Crystals that contain vanadium: volume per atom, bulk modulus and elastic constant C44

For 11 crystals that contain vanadium, the volume per atom, bulk modulus and elastic constant C44 were calculated with SevenNet-l3i5 in SevenNet and collected in the table below.

```
crystal      structure  volume per atom (Å³)  bulk modulus (GPa)  C44 (GPa)
V2SnC         P6_3/mmc                  13.7              156.55      44.56
VCo3Si4             R3                  11.7              195.09      75.34
BaNaVF6           P312                  17.3               44.82      26.88
VFeSb     half-Heusler                  16.2              207.52      14.39
ZrVC               R3m                  14.0              151.32      25.51
Ta3VCN3           P3m1                  10.5              326.77     113.71
VMo2C3           P-6m2                  10.1              348.20     142.25
VCu2Ge          P4/mmm                  13.1              156.32      59.17
ZrVWC2             R3m                  12.5              219.70     107.52
Ba2VInO6         Fm-3m                  14.0              137.11      74.86
Ta4VC5            R-3m                  10.8              319.27     202.67
```

The elastic constant C44 ranged from 14.39 GPa for VFeSb to 202.67 GPa for Ta4VC5. The crystals with the larger volume per atom generally had the lower elastic constant C44. Compared with V2SnC, Ba2VInO6 had a larger volume per atom, 14.0 Å³ against 13.7 Å³, but a higher elastic constant C44, 74.86 GPa against 44.56 GPa, contrary to the tendency. Averaged over the 6 crystals that contain carbon, the elastic constant C44 was 106.04 GPa, and over the rest 50.13 GPa.